Calculations with PBE in CP2K 2026.2 gave the work function and density of states near the Fermi level shown below for 13 films that contain nickel. The geometries used here come from an earlier relaxation with PBEsol.

| crystal | crystal structure | film | work function (eV) | DOS within 0.2 eV of the Fermi level (states/eV per atom) |
|---|---|---|---|---|
| SrNiAgAs2(100) | I-4m2 | 8.5 Å | 3.78 | 0.510 |
| NiPdGe2(010) | Pmc2_1 | 6.0 Å | 4.27 | 0.537 |
| YNiSi3(100) | Cmmm | 3.9 Å | 4.34 | 0.595 |
| CoNiSiGe(001) | P2_1/m | 5.8 Å | 4.36 | 0.590 |
| Zn4Ni3Ag(010) | Cmmm | 18.0 Å | 4.41 | 0.426 |
| Ti2NiPtSi2(010) | P2_1/m | 3.7 Å | 4.45 | 0.740 |
| Ni2SiGe(100) | – | 9 Å, Ge at the surface | 4.67 | 0.379 |
| Ni2PtMo3(110) | – | 11 Å, Pt at the surface | 4.71 | 1.037 |
| Al2NiAgRu(110) | I4mm | 4.2 Å | 4.72 | 0.827 |
| NiPd2IrGe2(100) | P4/nmm | 7.4 Å | 4.74 | 0.528 |
| NiRu(10-10) | R-3m | 6.0 Å | 4.77 | 1.706 |
| NiSi2(100) | I4/mcm | 11.0 Å | 5.03 | 0.313 |
| CoNiB2(100) | C2/m | 7.2 Å | 5.05 | 0.624 |

The data give no clear link between the work function and the density of states near the Fermi level. NiRu(10-10) has the highest density of states near the Fermi level in the table, 1.706 states/eV per atom, and NiSi2(100) the lowest, 0.313 states/eV per atom.